Crystals that contain selenium and their density and minimum optical phonon frequency

PET-OMat-S+D3(BJ) calculations performed in UPET provide the density and minimum optical phonon frequency of the 7 crystals that contain selenium collected here.

```
crystal           density (g/cm³)  min. optical phonon at Γ (cm⁻¹)
Zn3HgSe4 (Pm)                6.10                             19.2
Zr4Se3S5 (P3m1)              4.63                             21.5
H3SeC4 (P2_1/c)              2.27                             29.3
Mg5TeSe2S2 (R3m)             3.05                             30.8
Bi5SbTe8Se (Cm)              7.64                             34.9
Mg4Te3Se (P-43m)             3.73                             45.6
ZrSnSe2S2 (Pm)               5.01                             48.4
```

The highest minimum optical phonon frequency in the table belongs to ZrSnSe2S2 (48.4 cm⁻¹), the lowest minimum optical phonon frequency to Zn3HgSe4 (19.2 cm⁻¹). Minimum optical phonon frequency and density do not appear to be related in any clear way here. Calculations of this kind do not show whether all of these crystals can be made, and some of them exist only on paper.